**Crystals of space group Pm: formation energy, volume per atom and density**

For 14 crystals of space group Pm we calculated the formation energy, volume per atom and density with PBEsol in SIESTA 5.4.2, and the results are gathered in the table below. The mean atomic mass is included for reference and is fixed by the formula, not by any calculation.

```
crystal,mean atomic mass (u),formation energy (eV/atom),volume per atom (Å³),density (g/cm³)
Mg3CdO4,31,-2.285,13.1,3.96
Ti2WSiO8,36,-2.852,9.9,6.08
K2TaNbO6,45,-2.767,12.7,5.85
MgZnCd2O4,47,-1.599,13.7,5.73
Ni3PtSi4,60,-0.602,12.6,7.96
NiPd2PtSi4,72,-0.610,14.0,8.55
Zr4GeAs7,80,-0.907,18.9,7.06
GaIn3As4,89,-0.216,27.1,5.47
Ga2In2SbAs3,89,-0.192,27.3,5.45
NiAg2Sn,98,0.040,16.6,9.86
Pd3PtGe4,101,-0.473,16.1,10.37
Zr4GeSb7,107,-0.632,23.1,7.72
PdPtTe2Se2,119,-0.332,21.9,9.01
Zr4GeBi7,158,-0.356,25.5,10.32
```

Looking at the volume per atom, the values span from 9.9 Å³ for Ti2WSiO8 to 27.3 Å³ for Ga2In2SbAs3. As a rule of thumb for this table, a higher mean atomic mass goes along with a larger volume per atom, though not in every case. The tendency does not hold for PdPtTe2Se2 and Ga2In2SbAs3. Although the mean atomic mass of PdPtTe2Se2 is higher (119 u against 89 u), its volume per atom is smaller than that of Ga2In2SbAs3 (21.9 Å³ against 27.3 Å³). Taken as a group, the 3 crystals that contain arsenic have a mean volume per atom of 24.4 Å³, the others one of 16.3 Å³.